Computed band gaps for a set of crystals of space group Fd-3m

The following table holds the band gaps of 8 crystals of space group Fd-3m. The values come from calculations in VASP with PBE. Structural relaxation was done in advance, with PBEsol. The calculations do not determine the mean atomic mass, which the formula gives.

```
crystal   mean atomic mass (u)  band gap (eV)
SnSe2                     92.2          0.245
SnS2                      60.9          1.161
Nb2Hg2O7                  63.5          0.644
CoCu                      61.2          0.000
La2Ti2O7                  44.1          2.853
SnTe2                    124.6          0.000
Cd2Re2O7                  64.5          0.000
ScAlN2                    25.0          0.825
```

In most cases, a larger band gap goes with a lower mean atomic mass. Compared with CoCu, SnSe2 has a larger band gap (0.245 eV against 0.000 eV) but a mean atomic mass that is higher (92.2 u against 61.2 u). This pair runs against the tendency.

With PBE, calculated band gaps tend to fall short of measured ones.